For this report I calculated the formation energy and volume per atom of 13 crystals of space group Cmcm with PBE, using VASP 6.6.1, and the results are collected in the table. I did not calculate the mean atomic mass, since it can be worked out from the chemical formula alone.

| crystal | formation energy (eV/atom) | mean atomic mass (u) | volume per atom (Å³) |
|---|---|---|---|
| SrIn2Pt | -0.67 | 128.1 | 25.2 |
| Pr5Ga3Fe2 | -0.27 | 102.5 | 24.8 |
| InCd2O | -0.37 | 88.9 | 20.0 |
| Li4GeS4 | -1.05 | 25.4 | 19.0 |
| Er2LuMn2Si3 | -0.64 | 88.0 | 18.5 |
| CaGa3Fe2 | -0.27 | 60.2 | 17.1 |
| Li5Ta3Cr3 | 0.55 | 66.7 | 16.0 |
| Er2Al9Fe3 | -0.42 | 53.2 | 15.9 |
| CdSO4 | -1.37 | 34.7 | 13.9 |
| Ti2Co2MoSi3 | -0.70 | 49.2 | 13.4 |
| Tb3VB5C2 | -0.37 | 55.1 | 11.4 |
| MgTi2O4 | -2.82 | 26.3 | 10.0 |
| MnCoB3 | -0.33 | 29.3 | 7.7 |

At the top of the range for volume per atom is SrIn2Pt with 25.2 Å³, and at the bottom is MnCoB3 with 7.7 Å³. In general I found that a larger volume per atom goes together with a higher mean atomic mass, but not in every case. I noticed at least one case that does not fit. With 19.0 Å³, the volume per atom of Li4GeS4 is larger than the 11.4 Å³ of Tb3VB5C2, but the mean atomic mass of Li4GeS4 is lower, at 25.4 u against 55.1 u. With PBE, calculated volumes tend to be slightly too large, so the densities come out slightly too low.